Computed values for crystals that contain oxygen: band gaps

Calculated with PBE in FLEUR MaX-R8.1, the band gaps of 16 crystals that contain oxygen are set out below. Each structure had first been relaxed with PBEsol. The mean atomic mass is not a calculated result but follows from the formula.

| crystal | band gap (eV) | mean atomic mass (u) |
|---|---|---|
| NaSbO3 (R-3) | 2.901 | 39 |
| LiNi3AgSbO8 (R3m) | 0.000 | 39 |
| SrNb2O6 (P4/mmm) | 1.560 | 41 |
| HfTiO4 (Cmmm) | 2.185 | 48 |
| Sr2TiTaO6 (P4/mmm) | 0.000 | 50 |
| Sr2TiBiO6 (P4/mmm) | 0.000 | 53 |
| CoPdSO (R3m) | 0.000 | 53 |
| Pr2TiCdO6 (Fm-3m) | 0.000 | 54 |
| HfSn3O8 (C2/m) | 2.001 | 55 |
| CdSnO3 (R32) | 0.566 | 56 |
| CuAgO (Cmme) | 0.324 | 62 |
| Y8Te3SO8 (P4/mmm) | 1.074 | 63 |
| ScNbPb2O6 (Fm-3m) | 2.631 | 65 |
| HfWO4 (Cmmm) | 0.000 | 71 |
| RbTlO2 (R-3m) | 1.014 | 80 |
| ZrPbSeO2 (P4/mmm) | 0.988 | 82 |

No clear pattern links the band gap to the mean atomic mass in these data.